# Crystals of three elements: minimum direct gaps

The minimum direct gaps of 10 crystals of three elements were obtained from optB88-vdW calculations run in Quantum ESPRESSO 7.5, and the results are tabulated here. The calculations used structures previously relaxed with PBEsol. The column of mean atomic mass was derived from the formulas alone.

| crystal | mean atomic mass (u) | minimum direct gap (eV) |
|---|---|---|
| Sc3In2N5 (I4/mmm) | 43 | 0.639 |
| GaIn3O6 (R3) | 51 | 1.489 |
| TaAgO3 (R-3c) | 67 | 1.987 |
| Sc2InN3 (P-3m1) | 41 | 2.147 |
| TaNbO5 (Pmn2_1) | 51 | 2.825 |
| YCO (C2/m) | 39 | 3.123 |
| ZrHfO4 (P-4m2) | 56 | 4.433 |
| Sc3GaO6 (R3) | 30 | 4.458 |
| Si2GeO6 (C222) | 25 | 4.639 |
| ZnCO3 (R-3c) | 25 | 4.682 |

The largest minimum direct gap in the table, 4.682 eV, was found for ZnCO3. The smallest, 0.639 eV, was found for Sc3In2N5. In most cases, a larger minimum direct gap went with a lower mean atomic mass. The tendency did not hold for ZrHfO4 and Sc3In2N5. ZrHfO4 had a minimum direct gap of 4.433 eV and a mean atomic mass of 56 u, while Sc3In2N5 had 0.639 eV and 43 u, so the larger minimum direct gap came with the higher mean atomic mass. The 3 crystals that contain indium had a mean minimum direct gap of 1.425 eV, the others one of 3.735 eV. The minimum direct gap of ZrHfO4, 4.433 eV, was close to that of Sc3GaO6, 4.458 eV. Their mean atomic masses differed clearly, however: 56 u against 30 u.